### Computed Poisson's ratio and estimated Vickers hardness of crystals of space group P-43m

The table lists Poisson's ratio and estimated Vickers hardness for 8 crystals of space group P-43m. All values were calculated with PBEsol in CP2K.

\begin{tabular}{lrr}
\hline
crystal & Poisson's ratio & estimated Vickers hardness (GPa) \\
\hline
Si4GeC3 & 0.22 & 16 \\
InB3N4 & 0.27 & 22 \\
Si4Ge3C & 0.23 & 9 \\
In4Sb3P & 0.30 & 3 \\
Al4SbAs3 & 0.26 & 5 \\
Al4PN3 & 0.27 & 12 \\
B4PN3 & 0.14 & 40 \\
Si3SnC4 & 0.19 & 22 \\
\hline
\end{tabular}

The highest estimated Vickers hardness in the table belongs to B4PN3, at 40 GPa, and the lowest to In4Sb3P, at 3 GPa. On the whole, estimated Vickers hardness runs against Poisson's ratio: where the Poisson's ratio is higher, the estimated Vickers hardness tends to be lower. InB3N4 and Si4Ge3C go against this: InB3N4 has the higher Poisson's ratio of the two (0.27 against 0.23), yet its estimated Vickers hardness is higher, 22 GPa against 9 GPa.